## Maximum gap near the Fermi level and substitution energy of selected mercury-doped crystals

For 10 mercury-doped crystals we give the maximum gap near the Fermi level and substitution energy. All values were computed with LDA using VASP 6.6.1.

| crystal | crystal structure | defect | max. gap near the Fermi level (eV) | substitution energy (eV) |
|---|---|---|---|---|
| LiAgCl2 | I4_1/amd | Hg-doped, cell of 32 atoms | 0.3 | 0.7 |
| GaIn3O6 | R3 | Hg-doped, cell of 40 atoms | 0.7 | 5.7 |
| Sc2InN3 | P-3m1 | Hg-doped, +3% biaxial strain in the (0001) plane, cell of 24 atoms | 1.0 | 3.1 |
| ZnCdTe2 | P-4m2 | Hg-doped, cell of 32 atoms | 0.7 | 0.5 |
| Sc3AlInN5 | R3m | Hg-doped, cell of 40 atoms | 0.6 | 6.5 |
| CdTe | zinc blende | Hg-doped, cell of 32 atoms | 0.5 | 0.5 |
| Sc3InN4 | Cmmm | Hg-doped, cell of 32 atoms | 0.4 | 3.2 |
| RbLiO | P6_3/mmc | Hg-doped, cell of 24 atoms | 1.5 | 3.7 |
| GaAlAs2 | Cm | Hg-doped, cell of 24 atoms | 0.8 | 1.5 |
| Al4AsP3 | Amm2 | Hg-doped, −1.2% biaxial strain in the (001) plane, cell of 32 atoms | 1.0 | 2.2 |

The substitution energy does not follow the maximum gap near the Fermi level in any evident way in these data. Hg-doped RbLiO has the largest maximum gap near the Fermi level in the table (1.5 eV) and Hg-doped LiAgCl2 the smallest (0.3 eV).

Defect energies here are for neutral defects, with atoms exchanged with the pure elements.